Mean nearest-neighbour distance, transverse speed of sound, Young's modulus and Poisson's ratio for a set of crystals of three elements

For 11 crystals of three elements, mean nearest-neighbour distance, transverse speed of sound, Young's modulus and Poisson's ratio were computed with UPET at the PET-OMat-S level and are collected below.

```
crystal,mean nearest-neighbour distance (Å),transverse speed of sound (km/s),Young's modulus (GPa),Poisson's ratio
La4BiSb3 (Pm-3m),3.29,1.95,63.78,0.28
NaBiSe2 (Imma),2.97,1.89,53.50,0.24
YNiBi (half-Heusler),2.81,2.44,127.64,0.24
In3Co2Ni (P-3m1),2.71,2.08,108.29,0.34
NiPtRu2 (Cmmm),2.64,3.02,325.55,0.29
TiCr2Ga5 (I4/mmm),2.63,2.77,125.83,0.20
CoNi2Ru (C2/m),2.52,3.20,260.69,0.28
Co2Ni3Pd (P3m1),2.48,3.07,231.07,0.29
Ni4RuSi10 (Immm),2.35,2.98,121.88,0.37
Zr3CN (R3c),2.28,3.81,244.61,0.27
ZrMo3N4 (C2/m),2.10,3.35,252.88,0.34
```

The largest mean nearest-neighbour distance in the table belongs to La4BiSb3 (3.29 Å), the smallest to ZrMo3N4 (2.10 Å). In general, mean nearest-neighbour distance falls as transverse speed of sound rises in this set. Compared with Ni4RuSi10, CoNi2Ru has a higher transverse speed of sound (3.20 km/s versus 2.98 km/s) and yet a larger mean nearest-neighbour distance (2.52 Å versus 2.35 Å).